Change in volume per atom, density of states near the Fermi level and distance to the site's neighbours across a set of point defects in crystals that contain carbon

Using VASP with PBE, the change in volume per atom, density of states near the Fermi level and distance to the site's neighbours were calculated for 14 point defects in crystals that contain carbon, and the results are gathered in the table.

| crystal | crystal structure | defect | change in volume (%) | DOS within 0.4 eV of the Fermi level (states/eV per atom) | mean distance to neighbours (Å) |
|---|---|---|---|---|---|
| V2CN | P4/mmm | P-doped, cell of 32 atoms | 3.73 | 0.684 | 2.29 |
| TiMoC | P3m1 | S-doped, cell of 27 atoms | 2.95 | 0.591 | 2.28 |
| MoSiC2 | P6_3mc | 6.25% N | −0.86 | 0.500 | 1.94 |
| HfTi4CN4 | R3m | 25% Se | 14.52 | 0.436 | 2.67 |
| TaNbC2 | P-3m1 | 25% Sb | 3.47 | 0.367 | 2.26 |
| Ti2CN | R-3m | Pb-doped, cell of 28 atoms | 4.35 | 0.351 | 2.30 |
| TaSiC2 | P6_3mc | Ga-doped, cell of 32 atoms | 1.16 | 0.320 | 2.07 |
| NbSiC2 | P3m1 | As-doped, cell of 32 atoms | 4.09 | 0.311 | 2.28 |
| Zr2HfCN2 | P3m1 | 25% P | 7.94 | 0.287 | 2.63 |
| Si3C | P3m1 | 11.1% P | 3.81 | 0.202 | 2.36 |
| ZrHf2C2N | P3m1 | 12.5% Sn, +2.4% biaxial strain in the (0001) plane | 0.13 | 0.195 | 2.39 |
| ScTaC2 | R-3m | Si-doped, cell of 28 atoms | 3.64 | 0.194 | 2.46 |
| HfC | rock salt | W-doped, cell of 32 atoms | −1.39 | 0.187 | 2.25 |
| Si6GeC5 | Cm | N-doped, cell of 24 atoms | −0.50 | 0.123 | 1.99 |

Among these crystals, HfTi4CN4 with 25% Se has the largest distance to the site's neighbours at 2.67 Å, while MoSiC2 with 6.25% N has the smallest at 1.94 Å. Looking down the table, the crystals with a larger change in volume per atom mostly show a larger distance to the site's neighbours as well. Not every crystal follows this pattern. Compare As-doped NbSiC2 and ZrHf2C2N with 12.5% Sn, whose change in volume per atom values are 4.09 % and 0.13 %, respectively. Although the change in volume per atom of As-doped NbSiC2 is larger, its distance to the site's neighbours (2.28 Å) is smaller than that of ZrHf2C2N with 12.5% Sn (2.39 Å). On average, the distance to the site's neighbours comes to 2.13 Å for the 5 crystals that contain silicon and to 2.39 Å for the others.